### Calculated maximum shift of a host atom and defect formation energy of point defects in crystals that contain niobium

In the table that follows, 6 point defects in crystals that contain niobium are listed together with their maximum shift of a host atom and defect formation energy. These values were not measured but calculated, with optB88-vdW in CP2K 2026.2.

| crystal | crystal structure | defect | max. shift of a host atom (Å) | defect formation energy (eV) |
|---|---|---|---|---|
| Li3NbTe2S2 | Cmm2 | S-on-Te antisite, cell of 32 atoms | 0.33 | −1.238 |
| Zr2HfNbTe8 | C2/m | Te-on-Zr antisite, cell of 24 atoms | 0.14 | 3.901 |
| NbSnS4 | P-3m1 | Sn vacancy, cell of 23 atoms | 1.03 | 2.862 |
| NbWTeSe3 | P3m1 | W vacancy, cell of 23 atoms | 0.32 | 2.635 |
| NbW2MoSe8 | P-6m2 | Nb-on-W antisite, cell of 36 atoms | 0.05 | −0.982 |
| ZrNbCN | P4/mmm | Nb vacancy, cell of 31 atoms | 0.13 | 2.869 |

The highest defect formation energy in the table was that of the Te-on-Zr antisite in Zr2HfNbTe8, 3.901 eV, and the lowest was that of the S-on-Te antisite in Li3NbTe2S2, −1.238 eV. The maximum shift of a host atom and the defect formation energy did not show any clear connection here.

Each defect was neutral, and its energy was taken relative to the pure elements with which atoms were exchanged.